## Computed values for crystals of space group Ibam: net spin moment per atom and volume per atom

The table lists the net spin moment per atom and volume per atom of 6 crystals of space group Ibam. The values were calculated with PBE+U in VASP. The mean atomic mass depends only on the formula. The calculations do not affect it.

| crystal | mean atomic mass (u) | net moment per atom (μB) | volume per atom (Å³) |
|---|---|---|---|
| Eu2GeP2 | 88 | 2.86 | 25.7 |
| Eu2Cu3As4 | 88 | 1.55 | 20.3 |
| Eu2Cu3P4 | 69 | 1.54 | 18.2 |
| Gd2Pd3Si5 | 77 | 0.00 | 17.3 |
| Eu2CrC4 | 58 | 1.53 | 16.1 |
| Rb2Li3NiO4 | 31 | 0.00 | 13.9 |

Crystals with a larger net spin moment per atom mostly have a larger volume per atom as well. Eu2CrC4 goes against this tendency when set beside Gd2Pd3Si5. Its net spin moment per atom is larger (1.53 μB against 0.00 μB). Its volume per atom is smaller (16.1 Å³ against 17.3 Å³).